Here are maximum atomic spin moment and gap between filled and empty levels for 17 point defects in crystals that contain oxygen. The calculations used PBEsol and were carried out in SIESTA 5.4.2. The crystal structures were relaxed with HSE06 before these calculations.

```
crystal    crystal structure                                    defect  max. spin moment of an atom (μB)  gap between filled and empty levels (eV)
Ba2LaRuO6                R-3                 S-doped, cell of 30 atoms                             1.852                                     0.000
TiO2                  rutile                Mo-doped, cell of 48 atoms                             1.236                                     0.000
Ta2O5                   Pmmn                                  6.25% Cr                             0.992                                     0.997
Y2O3                    Ia-3  far pair of Au dopants, cell of 40 atoms                             0.793                                     0.125
Ba2LaTaO6                R-3                 N-doped, cell of 30 atoms                             0.788                                     0.265
La2MgHfO6             P2_1/c                                   4.17% N                             0.636                                     0.430
AlWO4                   C2/m                 B-doped, cell of 36 atoms                             0.617                                     0.065
MgMoO4                  C2/m                 P-doped, cell of 48 atoms                             0.609                                     0.376
Sr3MoO6               P2_1/c                 P-doped, cell of 40 atoms                             0.590                                     0.024
NbAlO4                  C2/m                Sn-doped, cell of 36 atoms                             0.560                                     0.149
BaLa2PdO5             P4/mbm                 P-doped, cell of 36 atoms                             0.524                                     0.000
LiNbO3                   R3c                La-doped, cell of 40 atoms                             0.503                                     0.462
NbGaO4                  C2/m                                    25% Zn                             0.499                                     0.122
SrLu2O4                 Cmcm                In-doped, cell of 28 atoms                             0.409                                     0.000
ZrO2                P4_2/nmc                Ag-doped, cell of 24 atoms                             0.278                                     0.150
Li2O                    Pnma                Cd-doped, cell of 48 atoms                             0.275                                     0.037
HfO2                P4_2/nmc                Bi-doped, cell of 48 atoms                             0.175                                     0.164
```

The maximum atomic spin moment ranges from 0.175 μB for Bi-doped HfO2 to 1.852 μB for S-doped Ba2LaRuO6. The gaps between filled and empty levels and the maximum atomic spin moments in this table are not clearly related. For the 3 crystals that contain barium, the maximum atomic spin moment averages 1.055 μB. For all others it averages 0.584 μB.